Below are the change in volume per atom and maximum gap near the Fermi level of 9 point defects in crystals that contain titanium. All values were calculated with PBEsol in VASP 6.6.1.

| crystal | crystal structure | defect | change in volume (%) | max. gap near the Fermi level (eV) |
|---|---|---|---|---|
| TiO2 | P4_2/mnm | F-doped, cell of 24 atoms | 1.137 | 2.051 |
| BaTiO3 | Amm2 | Sb-doped, cell of 30 atoms | 0.267 | 2.217 |
| ZrTiO4 | Pmma | 12.5% Nb | 0.795 | 2.199 |
| TiSiN2O | Cm | 16.7% F | 0.002 | 2.098 |
| Sn2TiO4 | P4_2/mbc | Ga-doped, cell of 28 atoms | -1.689 | 0.993 |
| TiPtSn | half-Heusler | La-doped, cell of 24 atoms | 4.093 | 0.668 |
| Sr2ZrTiO6 | I4/m | Y-doped, cell of 40 atoms | 1.892 | 2.730 |
| Ba2SrTi3O9 | P4mm | Nb-doped, cell of 30 atoms | 0.893 | 1.706 |
| ZrHfTi2O8 | Cm | 25% Pd | 0.757 | 1.636 |

In this set, the change in volume per atom did not follow the maximum gap near the Fermi level in any recognisable pattern.